I used VASP with PBE to calculate the effective electron mass and band gap of 8 crystals of space group Pmm2, and the table lists the results. The mean atomic mass in the table is not a result of the calculations but follows from the chemical formula.

| crystal | mean atomic mass (u) | electron mass (mₑ) | band gap (eV) |
|---|---|---|---|
| NbPb2BiO6 | 81 | 0.572 | 1.59 |
| Sr2ZrHfO6 | 54 | 0.608 | 3.51 |
| Ca2TaBiO6 | 57 | 2.458 | 1.72 |
| Na3LiC4 | 15 | 0.814 | 3.26 |
| MgCd2SnS4 | 62 | 0.393 | 1.19 |
| Al3InSb2As2 | 74 | 0.060 | 0.40 |
| AlGaAsP | 51 | 0.144 | 1.49 |
| SrCaTi2O6 | 32 | 0.661 | 2.05 |

- The table shows a general trend of larger band gaps in crystals with larger effective electron masses.
- The tendency does not hold for Ca2TaBiO6 and Sr2ZrHfO6. The effective electron mass is 2.458 mₑ for Ca2TaBiO6 and 0.608 mₑ for Sr2ZrHfO6, so it is larger for Ca2TaBiO6, whereas the band gap of Ca2TaBiO6 (1.72 eV) is smaller than that of Sr2ZrHfO6 (3.51 eV).
- Among these crystals, the band gap reaches its maximum of 3.51 eV for Sr2ZrHfO6 and its minimum of 0.40 eV for Al3InSb2As2.